### Point defects in crystals that contain arsenic: change in volume per atom and distance to the site's neighbours

This section treats 8 point defects in crystals that contain arsenic. The table gives their change in volume per atom and distance to the site's neighbours, each computed with PET-OMat-S in UPET 0.3.1.

| crystal | crystal structure | defect | change in volume (%) | mean distance to neighbours (Å) |
|---|---|---|---|---|
| In4As3P | Amm2 | 8.33% Sn | 1.546 | 2.7805 |
| Al3In2As5 | R3m | 20% Te | 7.360 | 2.7741 |
| GaInAsP | P3m1 | 25% Sn | 2.852 | 2.7386 |
| Nb2AsP | Imm2 | 20% Ge | 0.183 | 2.6451 |
| Al4Ga3AsP6 | R3m | Pb-doped, cell of 42 atoms | 1.677 | 2.6404 |
| Ga2In5As5P2 | R3m | Cd-doped, cell of 56 atoms | -0.084 | 2.6006 |
| LaPd2As2 | I4/mmm | Cu-doped, cell of 25 atoms | -0.697 | 2.4950 |
| Al4Ga2As5P | P3m1 | 25% Be | -4.340 | 2.3361 |

Among these crystals, Al3In2As5 with 20% Te has the largest change in volume per atom, 7.360 %, and Al4Ga2As5P with 25% Be the smallest, -4.340 %. The table shows a general tendency for the distance to the site's neighbours to rise as the change in volume per atom rises. Compare GaInAsP with 25% Sn with In4As3P with 8.33% Sn. The change in volume per atom of GaInAsP with 25% Sn is larger (2.852 % against 1.546 %), while its distance to the site's neighbours is smaller (2.7386 Å against 2.7805 Å). For the 4 crystals that contain indium, the change in volume per atom averages 2.918 %. The remaining crystals average -0.794 %.